The table below lists the electron affinity, minimum direct gap and surface energy of 8 films that contain oxygen, calculated with PBEsol in the unnamed code.

```
crystal           crystal structure    film  electron affinity (eV)  minimum direct gap (eV)  surface energy (J/m²)
SnO2(101)                    rutile   8.0 Å                    6.45                      0.8                    1.6
SrSnO3(001)                    Pnma  11.4 Å                    4.59                      1.4                    1.3
Mg2ZnCdO4(11-20)               P3m1   5.0 Å                    3.88                      1.7                    1.1
Li3AlGa2O6(010)                  Cm   4.6 Å                    3.80                      2.6                    0.9
GaHO2(010)                     Pnma   7.4 Å                    4.12                      2.6                    1.4
La2ScInO6(010)               P2_1/c  11.3 Å                    2.74                      2.8                    1.2
ThZrTiO6(010)                    Cm   3.9 Å                    3.04                      3.7                    0.9
RbReO4(001)                  I4_1/a   6.5 Å                    3.09                      4.4                    0.1
```

- As a rule, where the minimum direct gap was larger, the electron affinity was smaller.
- The trend did not hold for RbReO4(001) compared with La2ScInO6(010). Although RbReO4(001) had the larger minimum direct gap (4.4 eV versus 2.8 eV), its electron affinity (3.09 eV) was larger than that of La2ScInO6(010) (2.74 eV).
- The electron affinity ranged from 2.74 eV for La2ScInO6(010) to 6.45 eV for SnO2(101).